Calculated bulk modulus, elastic constant C33 and density for crystals of space group I4/mmm that contain palladium

We report the bulk modulus, elastic constant C33 and density of 9 crystals of space group I4/mmm that contain palladium. All values were computed with SevenNet-0 in SevenNet.

| crystal | bulk modulus (GPa) | C33 (GPa) | density (g/cm³) |
|---|---|---|---|
| CoNi2Pd | 198 | 227 | 9.674 |
| Ni2PdPt | 210 | 226 | 13.029 |
| Pd2Pt3 | 204 | 226 | 16.895 |
| MgPd2Pt5 | 185 | 211 | 16.070 |
| Co3Pd2 | 165 | 180 | 10.095 |
| ThPd2Ge2 | 124 | 165 | 10.152 |
| Co2PdSi6 | 131 | 148 | 5.193 |
| MnNi2Pd | 135 | 140 | 9.004 |
| Ca2PdCl2O2 | 65 | 70 | 3.943 |

Among these crystals, the density is highest for Pd2Pt3 (16.895 g/cm³). It is lowest for Ca2PdCl2O2 (3.943 g/cm³). Crystals with a higher bulk modulus tend to have a higher density. The trend is not strict. CoNi2Pd and ThPd2Ge2 form an exception. CoNi2Pd leads in bulk modulus, with 198 GPa against 124 GPa. Its density is lower nonetheless, with 9.674 g/cm³ against 10.152 g/cm³. For the 3 crystals that contain platinum, the density averages 15.331 g/cm³. For the others, it averages 8.010 g/cm³.